We calculated the minimum direct gaps of 9 crystals of space group P-4m2 with RPBE in Quantum ESPRESSO 7.5, and the results are listed below. The atomic positions and cell shapes were relaxed in advance, using PBEsol. Keep in mind that the mean atomic mass column is taken from the formula, not from the calculations.

```
crystal   minimum direct gap (eV)  mean atomic mass (u)
AlB3P4                      0.600                  22.9
Ga3AlN4                     2.389                  36.5
AlGa3P4                     1.729                  45.0
TaAlO4                      3.197                  45.3
Zr3HfO8                     4.238                  48.3
HfSn3O8                     1.623                  55.2
ZrHfO4                      4.474                  55.6
Ga3AlAs4                    0.947                  67.0
AlGa3Sb4                    0.454                  90.4
```

No crystal here goes above the minimum direct gap of ZrHfO4, which is 4.474 eV, or below that of AlGa3Sb4, which is 0.454 eV. The minimum direct gap does not follow the mean atomic mass in any obvious way across this set of crystals.

The 4 crystals that contain oxygen have a mean minimum direct gap of 3.383 eV. The others average 1.224 eV. HfSn3O8 and ZrHfO4 are almost twins in mean atomic mass (55.2 u and 55.6 u) but not in minimum direct gap, where they reach 1.623 eV and 4.474 eV.